**Crystals of three elements: densities of states near the Fermi level**

This section reports the densities of states near the Fermi level of 11 crystals of three elements. The values were computed at the SCAN level using GPAW. The crystal structures had been relaxed with PBE before these calculations. The mean atomic mass is determined by the formula and does not depend on the calculations.

\begin{tabular}{lrrr}
\hline
crystal & structure & mean atomic mass (u) & DOS within 0.2 eV of the Fermi level (states/eV per atom) \\
\hline
Cd3TeC & Pmmm & 95.4 & 0.221 \\
HfW2N3 & P-3m1 & 98.0 & 0.395 \\
CuAuSn2 & Pnnm & 124.5 & 0.320 \\
NbAlC2 & R-3m & 36.0 & 0.150 \\
CoAuGe2 & Pmn2\_1 & 100.3 & 0.392 \\
AlCoCu & P3m1 & 49.8 & 0.462 \\
NiPdGe2 & Pmn2\_1 & 77.6 & 0.263 \\
PdPtGe2 & Pmn2\_1 & 111.7 & 0.257 \\
Ga3As2N & P3m1 & 62.2 & 0.092 \\
TiCu2Ag & Heusler & 70.7 & 0.713 \\
ZrPtGe2 & Pmn2\_1 & 107.9 & 0.390 \\
\hline
\end{tabular}

The density of states near the Fermi level ranges from 0.092 states/eV per atom for Ga3As2N to 0.713 states/eV per atom for TiCu2Ag. No clear trend connects the mean atomic mass with the density of states near the Fermi level here. The 3 crystals that contain copper have a mean density of states near the Fermi level of 0.498 states/eV per atom. For the others, the mean is 0.270 states/eV per atom.